### Crystals of four elements: calculated transverse speed of sound, shear modulus, Poisson's ratio and longitudinal speed of sound

This table gives transverse speed of sound, shear modulus, Poisson's ratio and longitudinal speed of sound for 13 crystals of four elements. The values are not measured. They were calculated with PET-OMAD-S+D3(BJ), using UPET.

| crystal | structure | transverse speed of sound (km/s) | shear modulus (GPa) | Poisson's ratio | longitudinal speed of sound (km/s) |
|---|---|---|---|---|---|
| NaInCd2Se4 | I-42m | 1.310 | 8.6 | 0.41 | 3.344 |
| Mg5Te2Se2S | Imm2 | 1.782 | 11.1 | 0.39 | 4.163 |
| Mg2Cd2Te3Se | Fmm2 | 1.487 | 10.9 | 0.38 | 3.421 |
| NaInW2O8 | P2 | 2.475 | 45.0 | 0.33 | 4.948 |
| In6SbAs2P3 | P31m | 2.123 | 24.4 | 0.32 | 4.152 |
| Zn6TeSe3S2 | C2 | 2.316 | 28.5 | 0.32 | 4.488 |
| AlGaInN3 | Cm | 3.732 | 81.0 | 0.30 | 6.963 |
| Zn2GeSnN4 | Pc | 3.441 | 76.8 | 0.30 | 6.403 |
| AlCuSi2N4 | I-4 | 5.099 | 113.4 | 0.29 | 9.407 |
| LiGaSeS | P2/c | 2.549 | 30.3 | 0.29 | 4.654 |
| Sc2Ga3InN6 | P-3m1 | 4.099 | 112.6 | 0.28 | 7.387 |
| Zr3HfSi4Se4 | I4mm | 3.439 | 83.8 | 0.22 | 5.770 |
| Sc2Al3GaN6 | Amm2 | 6.059 | 176.7 | 0.20 | 9.892 |

The transverse speed of sound is highest for Sc2Al3GaN6, at 6.059 km/s, and lowest for NaInCd2Se4, at 1.310 km/s. When the crystals are compared by longitudinal speed of sound, those with a higher longitudinal speed of sound mostly also have a higher transverse speed of sound. The tendency does not hold for Mg5Te2Se2S and In6SbAs2P3. For Mg5Te2Se2S, the longitudinal speed of sound is 4.163 km/s and the transverse speed of sound is 1.782 km/s. For In6SbAs2P3, they are 4.152 km/s and 2.123 km/s. So Mg5Te2Se2S has the higher longitudinal speed of sound but the lower transverse speed of sound. Averaged over the 3 crystals that contain aluminium, the transverse speed of sound is 4.963 km/s. Averaged over the rest, it is 2.502 km/s.